## Effective hole mass, effective electron mass and band gap of crystals that contain silicon

Listed below are 10 crystals that contain silicon together with their effective hole mass, effective electron mass and band gap. These values were obtained from calculations with r2SCAN+rVV10 performed in VASP 6.6.1. The atomic positions and cell shapes were taken from an earlier relaxation with r2SCAN. Unlike the other columns, the mean atomic mass was derived from the formula of each crystal rather than calculated.

| crystal | hole mass (mₑ) | mean atomic mass (u) | electron mass (mₑ) | band gap (eV) |
|---|---|---|---|---|
| Si2GePbO8 (P3m1) | 2.304 | 38.7 | 0.62 | 1.3 |
| MgSiAsP (I2_12_12_1) | 0.314 | 39.6 | 0.34 | 1.5 |
| HfSi3O8 (Immm) | 1.546 | 32.6 | 0.84 | 4.3 |
| HfSi2GeO8 (Immm) | 1.506 | 36.3 | 0.39 | 3.3 |
| ZrSiSn2O6 (Amm2) | 0.471 | 45.3 | 0.34 | 2.3 |
| LuYSi2O7 (C2/m) | 2.617 | 39.3 | 0.50 | 5.2 |
| Mg2SiGeO6 (Cc) | 2.346 | 24.5 | 0.44 | 4.1 |
| SiO2 (rutile) | 1.234 | 20.0 | 0.44 | 6.5 |
| HfSiO4 (I4_1md) | 1.720 | 45.1 | 1.41 | 3.9 |
| ZnSiO3 (Imm2) | 1.046 | 28.3 | 0.36 | 3.2 |

A tendency was apparent for the effective hole mass to be larger in crystals whose effective electron mass was larger. An exception to this tendency was HfSi3O8: its effective electron mass was larger than that of Mg2SiGeO6 (0.84 mₑ against 0.44 mₑ), yet its effective hole mass was smaller (1.546 mₑ against 2.346 mₑ). The tendency was also broken by HfSiO4, whose effective electron mass of 1.41 mₑ was larger than the 0.50 mₑ of LuYSi2O7, even though its effective hole mass was smaller, at 1.720 mₑ compared with 2.617 mₑ for LuYSi2O7. Of the crystals in the table, LuYSi2O7 had the largest effective hole mass, at 2.617 mₑ, and MgSiAsP the smallest, at 0.314 mₑ. The 3 crystals that contain germanium had a mean effective hole mass of 2.052 mₑ, against 1.278 mₑ for the others.